**Crystals that contain zinc and their band gaps**

I ran PW91 calculations in FLEUR for 15 crystals that contain zinc. The table gives their band gaps. The crystal structures had been relaxed beforehand with LDA, a different method from the one used here. The mean atomic mass was not calculated. It is read off from the formula of each crystal.

\begin{tabular}{lrrr}
\hline
crystal & structure & mean atomic mass (u) & band gap (eV) \\
\hline
MgZnO2 & P-4m2 & 30 & 2.1 \\
MgZnO2 & R3m & 30 & 1.6 \\
MgZnO2 & R-3m & 30 & 2.9 \\
MgZnO2 & P3m1 & 30 & 1.9 \\
ZnCoO2 & P3m1 & 39 & 0.0 \\
MgZn2CdO4 & P-4m2 & 41 & 0.8 \\
ZnAlGaS4 & I-4 & 41 & 3.0 \\
Sr2ZnMoO6 & Fm-3m & 43 & 2.0 \\
MgZnCu & Imma & 51 & 0.0 \\
ZnCdO2 & P-4m2 & 52 & 0.0 \\
ZnAlBiS4 & I-4 & 61 & 1.2 \\
Zn2AsBr & R3m & 71 & 0.0 \\
TiZn6W & P4/mmm & 78 & 0.0 \\
ZrZn6W & P4/mmm & 83 & 0.0 \\
HfZn6W & P4/mmm & 94 & 0.0 \\
\hline
\end{tabular}

For the 3 crystals that contain tungsten, I get a mean band gap of 0.0 eV. The remaining ones give 1.3 eV. Crystals with a larger band gap mostly have a lower mean atomic mass. It is a tendency, not a strict rule. Against this, ZnAlBiS4 has a larger band gap than ZnCoO2 (1.2 eV against 0.0 eV). Its mean atomic mass, 61 u, is higher than that of ZnCoO2, 39 u. Another exception is ZnAlGaS4 compared with MgZnO2 (R3m). ZnAlGaS4 has the larger band gap, at 3.0 eV against 1.6 eV. Its mean atomic mass is nonetheless higher, at 41 u against 30 u for MgZnO2 (R3m).